Calculated with PBEsol in VASP 6.6.1, the defect formation energy, outward shift of the neighbours and maximum shift of a host atom of 9 point defects in crystals that contain oxygen are summarized in the following table.

| crystal | crystal structure | defect | defect formation energy (eV) | mean outward shift of neighbours (Å) | max. shift of a host atom (Å) |
|---|---|---|---|---|---|
| Ba2CuHgO4 | P4/mmm | Hg-on-Ba antisite, cell of 32 atoms | 6.25 | -0.005 | 0.05 |
| InGaZnO4 | R3m | Zn-on-Ga antisite, cell of 28 atoms | 2.64 | 0.061 | 0.10 |
| ZrHfO4 | Cmmm | Zr vacancy, cell of 23 atoms | 17.63 | 0.159 | 0.16 |
| K2TaNbO6 | P4/mmm | Ta vacancy, cell of 39 atoms | 18.09 | 0.122 | 0.17 |
| SiGeSn2O8 | C2 | Ge-on-Sn antisite, cell of 24 atoms | -0.89 | -0.197 | 0.22 |
| MgZn2O3 | Cmc2_1 | O vacancy (site 3 of 3), cell of 23 atoms | 3.94 | -0.183 | 0.23 |
| ZrHf2NbO8 | Amm2 | O vacancy (site 2 of 6), cell of 23 atoms | 4.74 | -0.272 | 0.28 |
| SrSnO3 | Imma | Sn vacancy, cell of 29 atoms | 11.21 | 0.064 | 0.29 |
| ZrHf2TiO8 | I-42m | Hf vacancy, cell of 23 atoms | 15.39 | 0.311 | 0.82 |

At 0.311 Å, the outward shift of the neighbours of the Hf vacancy in ZrHf2TiO8 is the largest in the table. That of the O vacancy in ZrHf2NbO8, -0.272 Å, is the smallest. With few exceptions, the outward shift of the neighbours is larger where the defect formation energy is higher. For the Ta vacancy in K2TaNbO6 and the Hf vacancy in ZrHf2TiO8, the trend does not hold: the defect formation energy is 18.09 eV for the Ta vacancy in K2TaNbO6 and 15.39 eV for the Hf vacancy in ZrHf2TiO8, whereas the outward shift of the neighbours is 0.122 Å and 0.311 Å, respectively, so the outward shift of the neighbours of the Ta vacancy in K2TaNbO6 is smaller.